**Mean nearest-neighbour distance and formation energy of crystals of three elements**

The table lists the mean nearest-neighbour distance and formation energy of 13 crystals of three elements. All values were calculated with LDA in the unnamed plane-wave code.

```
crystal            mean nearest-neighbour distance (Å)  formation energy (eV/atom)
La2I3F3 (Amm2)                                    2.65                       -2.96
Cd6As3P (R-3m)                                    2.65                        0.14
ScPO4 (I-4)                                       1.59                       -3.09
WSb2O6 (Aea2)                                     1.92                       -1.99
ZnSn5Se6 (Cmm2)                                   2.74                       -0.30
ScTaO4 (Cmmm)                                     1.98                       -3.49
ZnFeTe2 (R3m)                                     2.53                        0.07
Mg4Bi2Se (P4/mmm)                                 2.85                       -0.26
LaScO3 (C2/m)                                     2.09                       -3.73
Ti6C5N (C2/m)                                     2.12                       -1.17
PdPtSi (P-62m)                                    2.42                       -0.77
CdSnO2 (P4mm)                                     2.17                       -1.18
ScGaO3 (P6_3/mmc)                                 1.95                       -3.05
```

The formation energy and the mean nearest-neighbour distance tend to rise together. A higher formation energy mostly goes with a larger mean nearest-neighbour distance. Compare WSb2O6 and LaScO3. WSb2O6 has a higher formation energy, -1.99 eV/atom against -3.73 eV/atom. Yet its mean nearest-neighbour distance is smaller, 1.92 Å against 2.09 Å. The largest value of the mean nearest-neighbour distance is 2.85 Å, for Mg4Bi2Se. The smallest is 1.59 Å, for ScPO4.